## Table of lattice parameter a, density of states near the Fermi level and maximum zone-centre phonon frequency without LO shift for crystals with the rock-salt structure

The table lists the lattice parameter a, density of states near the Fermi level and maximum zone-centre phonon frequency without LO shift of 13 crystals with the rock-salt structure, calculated with TPSS in VASP 6.6.1.

| crystal | a (Å) | DOS within 0.2 eV of the Fermi level (states/eV per atom) | max. phonon at Γ, no LO shift (cm⁻¹) |
|---|---|---|---|
| CeN | 5.03 | 1.2 | 319.8 |
| VN | 4.11 | 0.8 | 417.0 |
| NbN | 4.42 | 0.5 | 423.8 |
| TiN | 4.25 | 0.4 | 542.2 |
| ZrN | 4.59 | 0.3 | 496.4 |
| HfN | 4.53 | 0.3 | 507.9 |
| HfGe | 5.38 | 0.3 | 230.1 |
| LaBi | 6.63 | 0.1 | 107.0 |
| HfC | 4.64 | 0.1 | 440.2 |
| LaSb | 6.53 | 0.1 | 121.7 |
| CdO | 4.74 | 0.0 | 262.2 |
| ScN | 4.51 | 0.0 | 316.7 |
| InN | 4.69 | 0.0 | 289.2 |

The lattice parameter a ranges from 4.11 Å for VN to 6.63 Å for LaBi. There is a general tendency for the lattice parameter a to be smaller where the maximum zone-centre phonon frequency without LO shift is higher. HfN and VN run against this tendency. Although the maximum zone-centre phonon frequency without LO shift of HfN is higher, 507.9 cm⁻¹ as against 417.0 cm⁻¹, its lattice parameter a (4.53 Å) is larger than that of VN (4.11 Å).